Listed below are 6 films that contain calcium with their surface energy and band gap. All values were computed with PBE using ABINIT.

| crystal | crystal structure | film | surface energy (J/m²) | band gap (eV) |
|---|---|---|---|---|
| CaSc2CO2(100) | I4/mmm | 5.9 Å | 1.2 | 0.000 |
| CaAl2Si2(11-20) | P-3m1 | 6.2 Å | 0.9 | 0.000 |
| CaH2(010) | Pnma | 5.4 Å | 0.7 | 3.294 |
| CaMgF4(010) | Cmmm | 14.3 Å | 0.5 | 5.789 |
| CaHCl(11-20) | P6_3/mmc | 7.7 Å | 0.5 | 3.316 |
| KCaCO3F(11-20) | P-6m2 | 12.9 Å | 0.4 | 3.957 |

The table shows a broad inverse relation between band gap and surface energy: a larger band gap usually accompanies a lower surface energy. A deviation: CaMgF4(010) has band gap 5.789 eV and surface energy 0.5 J/m², while KCaCO3F(11-20) has band gap 3.957 eV and surface energy 0.4 J/m². Although the band gap of CaMgF4(010) is larger, its surface energy is higher.